Below are 9 crystals of space group P4/mmm. Their volume per atom and maximum zone-centre phonon frequency without LO shift come from PBE calculations carried out in Quantum ESPRESSO 7.5. The formula alone fixes the mean atomic mass, so this column is not a calculated result.

```
crystal    volume per atom (Å³)  mean atomic mass (u)  max. phonon at Γ, no LO shift (cm⁻¹)
Li2ClF                     13.2                 17.08                                   478
SiH2Se                     13.9                 27.27                                  1356
CaHfAl2O6                  10.0                 36.85                                   811
BaSrTi2O6                  12.6                 41.67                                   683
NiCu                       11.3                 61.12                                   274
GeSnS2                     22.7                 63.86                                   153
RbGeIBr2                   37.1                 88.96                                    70
RbSnIBr2                   43.3                 98.18                                    57
RbPbIBr2                   45.7                115.88                                    86
```

Comparing any two crystals, the one with the higher maximum zone-centre phonon frequency without LO shift usually has the lower mean atomic mass. The tendency does not hold for CaHfAl2O6 and Li2ClF. Although CaHfAl2O6 has the higher maximum zone-centre phonon frequency without LO shift, 811 cm⁻¹ compared with 478 cm⁻¹, its mean atomic mass of 36.85 u is higher than the 17.08 u of Li2ClF. A mean maximum zone-centre phonon frequency without LO shift of 71 cm⁻¹ holds for the 3 crystals that contain bromine, against 626 cm⁻¹ for the rest.